### Calculated volume per atom, band gap and formation energy for crystals of four elements

Listed here are 10 crystals of four elements, each with its volume per atom, band gap and formation energy as calculated in VASP at the HSE06 level. It should be kept in mind that some of these crystals exist only on paper, and calculations like these cannot show whether they can be made.

```
crystal     structure  volume per atom (Å³)  band gap (eV)  formation energy (eV/atom)
Li8ZrSnO8        Amm2                  10.5            5.0                      −2.232
Sr2TaAlO6       Fm-3m                  11.8            5.2                      −3.211
LaYSi2O7         C2/m                  13.7            6.4                      −3.408
ZrSnPb2O6      P4/mmm                  13.9            3.6                      −1.967
BaCaSnO4       Cmc2_1                  15.1            4.3                      −2.417
Be2GeSnP4         I-4                  18.5            1.6                      −0.302
ScInCu2S4      P222_1                  21.4            2.2                      −0.978
Cd2SiGeP4         I-4                  21.8            2.1                      −0.210
ZnIn2Se2S2       Cmm2                  25.9            2.0                      −0.736
ZnCd3Te3S        Amm2                  31.1            0.9                      −0.570
```

The band gap and the formation energy broadly move in opposite directions here, with a larger band gap typically paired with a lower formation energy. The tendency does not hold for Cd2SiGeP4 and ZnCd3Te3S. Although the band gap of Cd2SiGeP4 is larger (2.1 eV against 0.9 eV), its formation energy is higher than that of ZnCd3Te3S (−0.210 eV/atom against −0.570 eV/atom). If we separate out the 5 crystals that contain oxygen, their mean formation energy is −2.647 eV/atom, against −0.559 eV/atom for the remainder of the table.